Crystals of space group Pm-3m and their elastic constant C11, longitudinal speed of sound and bulk modulus

The following table gives the elastic constant C11, longitudinal speed of sound and bulk modulus for 9 crystals of space group Pm-3m. Every entry is the result of a PET-OMAD-S calculation performed with UPET 0.3.1.

```
crystal   C11 (GPa)  longitudinal speed of sound (km/s)  bulk modulus (GPa)
HfTi3CN3      562.0                               7.816              250.95
ScTi3N4       549.4                               9.601              244.18
Zr4C3N        490.5                               7.853              221.20
LuRh3B        328.5                               4.933              187.37
LaRh3B        272.1                               4.906              162.46
As            176.9                               4.716               82.14
Ge            156.5                               4.074               70.96
La3AlN        128.3                               4.236               64.57
Ca3BiN        124.0                               5.034               58.71
```

A higher longitudinal speed of sound goes, in most cases, with a higher elastic constant C11. A counterexample: Ca3BiN (longitudinal speed of sound 5.034 km/s, elastic constant C11 124.0 GPa) and As (longitudinal speed of sound 4.716 km/s, elastic constant C11 176.9 GPa). The longitudinal speed of sound of Ca3BiN is higher, yet its elastic constant C11 is lower.

If I take only the 5 crystals that contain nitrogen, the mean longitudinal speed of sound comes to 6.908 km/s. The remaining crystals give a mean of 4.657 km/s. Of the crystals in the table, ScTi3N4 has the highest longitudinal speed of sound, 9.601 km/s, and Ge the lowest, 4.074 km/s.